# Fermi velocity and density of states near the Fermi level of crystals that contain lutetium

This table covers 7 crystals that contain lutetium. The columns give Fermi velocity and density of states near the Fermi level, calculated with LDA (VWN) in FLEUR MaX-R8.1. The structures used here come from a relaxation with PBE. That step came first.

| crystal | mean Fermi velocity (×10⁵ m/s) | DOS within 0.2 eV of the Fermi level (states/eV per atom) |
|---|---|---|
| SmLuIn2 | 1.109 | 2.945 |
| TmLuIn2 | 1.187 | 3.104 |
| Li2LuMg | 2.975 | 1.167 |
| LuMgHg2 | 9.381 | 0.367 |
| LuMgZn2 | 8.275 | 0.353 |
| LuInAu2 | 9.036 | 0.422 |
| LuYIn2 | 4.438 | 0.623 |

Crystals with a higher density of states near the Fermi level mostly have a lower Fermi velocity. TmLuIn2 and SmLuIn2 break the trend. The density of states near the Fermi level is higher for TmLuIn2 (3.104 states/eV per atom) than for SmLuIn2 (2.945 states/eV per atom). The Fermi velocity is higher for TmLuIn2 (1.187 ×10⁵ m/s) than for SmLuIn2 (1.109 ×10⁵ m/s). LuMgHg2 has the highest Fermi velocity in the table, 9.381 ×10⁵ m/s. The lowest Fermi velocity belongs to SmLuIn2, with 1.109 ×10⁵ m/s.